### Table of films that contain phosphorus: mean nearest-neighbour distance, ionisation energy, electron affinity and minimum direct gap

Below, the mean nearest-neighbour distance, ionisation energy, electron affinity and minimum direct gap of 14 films that contain phosphorus are shown. These values were obtained from PBE calculations in VASP.

| crystal | crystal structure | film | mean nearest-neighbour distance (Å) | ionisation energy (eV) | electron affinity (eV) | minimum direct gap (eV) |
|---|---|---|---|---|---|---|
| GaIn2As2P(100) | Imm2 | 4.2 Å | 2.44 | 5.218 | 3.61 | 1.693 |
| Al3As2P(010) | Imm2 | 18.0 Å | 2.41 | 5.409 | 4.40 | 1.515 |
| Cd2P3Cl(001) | C2/c | 3.8 Å | 2.37 | 5.018 | 3.41 | 1.898 |
| Al3AsP2(010) | Imm2 | 11.8 Å | 2.37 | 5.472 | 4.40 | 1.656 |
| Al3In2As3P2(11-20) | R3m | 8.2 Å | 2.45 | 5.310 | 4.02 | 1.488 |
| In5AsP4(100) | Imm2 | 4.2 Å | 2.53 | 5.331 | 3.56 | 1.768 |
| K2Pb2SbP(11-20) | P3m1 | 8.9 Å | 2.98 | 3.556 | 3.16 | 0.400 |
| In5SbAsP3(11-20) | R3m | 8.7 Å | 2.61 | 4.974 | 4.03 | 0.944 |
| AlP(10-10) | wurtzite | 13.5 Å | 2.35 | 5.674 | 3.92 | 1.938 |
| Mg4PBr5(10-10) | P-62m | 13.6 Å | 2.55 | 5.616 | 3.42 | 2.366 |
| In3AsP2(110) | – | 13 Å, As at the surface | 2.57 | 4.953 | 4.06 | 0.891 |
| SrCd2P2(0001) | – | 15 Å, Cd at the surface | 2.73 | 4.193 | 3.49 | 0.700 |
| Al2GaB3P3N3(10-10) | P31m | 4.8 Å | 1.69 | 5.413 | 3.94 | 1.564 |
| Ga2In3As3P2(11-20) | R3m | 6.3 Å | 2.49 | 5.101 | 4.51 | 0.786 |

Of all entries, the mean nearest-neighbour distance of K2Pb2SbP(11-20) is largest (2.98 Å). That of Al2GaB3P3N3(10-10) is smallest (1.69 Å). On the whole, the ionisation energy is lower in crystals whose mean nearest-neighbour distance is larger. The trend is not without exceptions. One exception is Mg4PBr5(10-10) compared with Cd2P3Cl(001): Mg4PBr5(10-10) has the larger mean nearest-neighbour distance of the two (2.55 Å against 2.37 Å), yet its ionisation energy is higher (5.616 eV against 5.018 eV).